Table 1 lists the net spin moment per atom and band gap on the k-point mesh of 9 crystals of space group R-3m that contain oxygen, calculated at the r2SCAN level with VASP. For the geometries, we relied on an earlier relaxation with PBE+U. A gap below 0.1 eV counts as zero. Mean atomic masses were taken from the formulas and are not results of the calculations. Some of these crystals exist only on paper, and calculations of this kind cannot tell whether all of them can be made.

```
crystal      mean atomic mass (u)  net moment per atom (μB)  gap on the k-point mesh (eV)
Sr2VTeO6                    44.98                       0.0                          0.00
KVTl6O6                    100.88                       0.0                          0.75
K2FeSe2O6                   35.27                       0.0                          1.01
SrCa2V2O8                   30.59                       0.0                          3.60
Ba4CrRe2O12                 61.35                       0.1                          0.00
Rb2MnW3O12                  53.85                       0.2                          1.58
CaCr3NiO8                   29.44                       0.6                          0.00
Na2MgMn3O8                  25.94                       0.6                          1.62
Na5Mn4FeO10                 27.53                       1.1                          0.00
```

Within this set, the band gap on the k-point mesh shows no evident dependence on the net spin moment per atom.